The calculations covered 8 crystals that contain palladium. They were done in VASP with r2SCAN. The table records the mean nearest-neighbour distance and density for each.

```
crystal             mean nearest-neighbour distance (Å)  density (g/cm³)
Li2PdH2 (I4/mmm)                                   1.79              4.2
NiPd3Pt2SiGe2 (Pm)                                 2.42             12.0
CoPd5Ge3 (Amm2)                                    2.44             10.3
GdPd2P2 (I4/mmm)                                   2.48              8.6
AlPd4 (I4/m)                                       2.72             10.3
In2Pd9Sn (P-3m1)                                   2.82             11.3
AgAu2PdSn16 (P2)                                   2.85              8.2
Rb2Pd3Te4 (Fddd)                                   2.91              5.7
```

No clear pattern connected density with mean nearest-neighbour distance among these crystals. The density ranged from 4.2 g/cm³ for Li2PdH2 to 12.0 g/cm³ for NiPd3Pt2SiGe2.